Results: minimum optical phonon frequency, Fermi velocity and maximum zone-centre phonon frequency without LO shift of crystals of two elements

This page collects the minimum optical phonon frequency, Fermi velocity and maximum zone-centre phonon frequency without LO shift of 8 crystals of two elements, as calculated with vdW-DF-cx in SIESTA 5.4.2.

```json
[
  {"crystal": "TlBi2", "structure": "P6/mmm", "min. optical phonon at Γ (cm⁻¹)": 23.8, "mean Fermi velocity (×10⁵ m/s)": 10.479, "max. phonon at Γ, no LO shift (cm⁻¹)": 77.95},
  {"crystal": "In2Pb", "structure": "antifluorite", "min. optical phonon at Γ (cm⁻¹)": 82.2, "mean Fermi velocity (×10⁵ m/s)": 6.832, "max. phonon at Γ, no LO shift (cm⁻¹)": 93.06},
  {"crystal": "In2Ge", "structure": "antifluorite", "min. optical phonon at Γ (cm⁻¹)": 93.0, "mean Fermi velocity (×10⁵ m/s)": 8.620, "max. phonon at Γ, no LO shift (cm⁻¹)": 104.49},
  {"crystal": "HfTe2", "structure": "CdI2 type", "min. optical phonon at Γ (cm⁻¹)": 99.4, "mean Fermi velocity (×10⁵ m/s)": 4.516, "max. phonon at Γ, no LO shift (cm⁻¹)": 182.51},
  {"crystal": "AgPt", "structure": "P4/nmm", "min. optical phonon at Γ (cm⁻¹)": 78.3, "mean Fermi velocity (×10⁵ m/s)": 4.072, "max. phonon at Γ, no LO shift (cm⁻¹)": 189.26},
  {"crystal": "PtRu", "structure": "P4/nmm", "min. optical phonon at Γ (cm⁻¹)": 85.2, "mean Fermi velocity (×10⁵ m/s)": 5.351, "max. phonon at Γ, no LO shift (cm⁻¹)": 243.53},
  {"crystal": "ZrS2", "structure": "fluorite", "min. optical phonon at Γ (cm⁻¹)": 152.0, "mean Fermi velocity (×10⁵ m/s)": 3.263, "max. phonon at Γ, no LO shift (cm⁻¹)": 271.03},
  {"crystal": "TiSi2", "structure": "fluorite", "min. optical phonon at Γ (cm⁻¹)": 210.2, "mean Fermi velocity (×10⁵ m/s)": 3.548, "max. phonon at Γ, no LO shift (cm⁻¹)": 302.39}
]
```

A higher Fermi velocity tends to go with a lower maximum zone-centre phonon frequency without LO shift, although not in every case. One exception is In2Ge against In2Pb: In2Ge has the higher Fermi velocity (8.620 ×10⁵ m/s against 6.832 ×10⁵ m/s), yet its maximum zone-centre phonon frequency without LO shift is higher, at 104.49 cm⁻¹ compared with 93.06 cm⁻¹.